We have now calculated the volume per atom and maximum atomic spin moment for 10 crystals of space group Pnma, using PBE+U in VASP, and the results are collected in the table. The mean atomic mass in the table follows from the formula alone, so no calculation was needed for it. Not every crystal in this list is known to be makeable, and calculations like these cannot tell us. Some exist only on paper.

```
crystal   volume per atom (Å³)  max. spin moment of an atom (μB)  mean atomic mass (u)
GdAlAu2                  20.47                              6.94                   145
MnTl2O3                  16.11                              3.31                    85
EuNi4Si2                 14.17                              6.66                    63
MnBiO3                   12.51                              3.94                    62
GdScO3                   12.84                              6.84                    50
CsVOF4                   18.92                              0.00                    39
SrMn2O4                  11.90                              4.02                    37
NaCoCuO2                 12.73                              2.24                    35
LiMn2O3F                 11.21                              3.93                    26
LiFePO4                  10.75                              3.76                    23
```

Of the crystals in the table, GdAlAu2 has the largest volume per atom, at 20.47 Å³, and LiFePO4 the smallest, at 10.75 Å³. Where the volume per atom is larger, the mean atomic mass is usually higher too. A case that breaks the pattern is CsVOF4 next to EuNi4Si2. Its volume per atom is larger, 18.92 Å³ compared with 14.17 Å³, and still its mean atomic mass is lower, 39 u compared with 63 u.